**Computed substitution energy, change in volume per atom and distance to the site's neighbours of selected zinc-doped crystals**

For 11 zinc-doped crystals, the substitution energy, change in volume per atom and distance to the site's neighbours were calculated with UPET at the PET-OMat-S level. The results are given in the table.

| crystal | crystal structure | defect | substitution energy (eV) | change in volume (%) | mean distance to neighbours (Å) |
|---|---|---|---|---|---|
| InNi | CsCl type | Zn-doped, cell of 32 atoms | -0.1 | -1.34 | 2.6425 |
| InSb | Cmcm | Zn-doped, cell of 24 atoms | 0.4 | -1.30 | 3.1180 |
| Ga4BiSb3 | P-4m2 | Zn-doped, cell of 32 atoms | 0.2 | -0.50 | 2.6861 |
| CuPt | R-3m | Zn-doped, cell of 32 atoms | -0.2 | -0.35 | 2.6824 |
| BaAlGe | P-6m2 | Zn-doped, +2.25% biaxial strain in the (0001) plane, cell of 24 atoms | -0.2 | -0.19 | 2.5792 |
| Al3Cu2 | P-3m1 | Zn-doped, +1.6% biaxial strain in the (0001) plane, cell of 45 atoms | 0.0 | -0.11 | 2.7545 |
| AlSb | zinc blende | Zn-doped, cell of 32 atoms | 0.4 | -0.08 | 2.6595 |
| Al2GaInN4 | P-42m | Zn-doped, +1% biaxial strain in the (001) plane, cell of 32 atoms | 1.7 | 0.62 | 2.0813 |
| Ni | fcc | Zn-doped, cell of 27 atoms | -0.4 | 0.75 | 2.4982 |
| BaMgF4 | Cmc2_1 | Zn-doped, cell of 24 atoms | 3.6 | 0.80 | 2.0784 |
| Al2O3 | R3m | Zn-doped, cell of 35 atoms | 6.0 | 2.09 | 1.9688 |

Where the distance to the site's neighbours is larger, the change in volume per atom is mostly smaller. Zn-doped Al3Cu2 goes against this: its distance to the site's neighbours is larger than that of Zn-doped InNi (2.7545 Å against 2.6425 Å), yet its change in volume per atom is larger (-0.11 % against -1.34 %). When the crystals are divided according to whether they contain antimony, mean distances to the site's neighbours of 2.8212 Å (for the 3 that do) and 2.4107 Å (for the others) are found. The distance to the site's neighbours ranges from 1.9688 Å for Zn-doped Al2O3 to 3.1180 Å for Zn-doped InSb. Neutral defects are considered, with energies referred to exchange of atoms with the pure elements.